For 14 crystals of space group Pm that contain silicon, the formation energy and density were calculated with PBE using CP2K, and the results are collected in the following table.

```
crystal      formation energy (eV/atom)  density (g/cm³)
SiGe5P8                            0.22              3.2
Si5Ge5Sn2                          0.11              4.2
Co3PdSi2Ge2                       -0.30              7.5
Ni3PtSi2Sn2                       -0.34              8.8
Ni3Pd3SiGe2                       -0.42              8.9
Pd3PtSi2Ge2                       -0.49              9.3
Pd3PtSi3Ge                        -0.51              8.9
TiPt3Si3Ge                        -0.54             10.3
PtIr3Si3Ge                        -0.58             12.8
Pt4Si3Ge                          -0.59             12.3
NiPtIr2Si4                        -0.62             10.9
NiPt3Si4                          -0.62             10.8
NbPt4MoSi6                        -0.63             10.3
Zr4PdPt3Si4                       -1.14              9.8
```

Sorting the crystals by density reveals a general tendency for the formation energy to be lower where the density is higher. A counterexample is provided by PtIr3Si3Ge, whose density of 12.8 g/cm³ is higher than the 9.8 g/cm³ of Zr4PdPt3Si4, while its formation energy of -0.58 eV/atom is higher than that of Zr4PdPt3Si4, which is -1.14 eV/atom.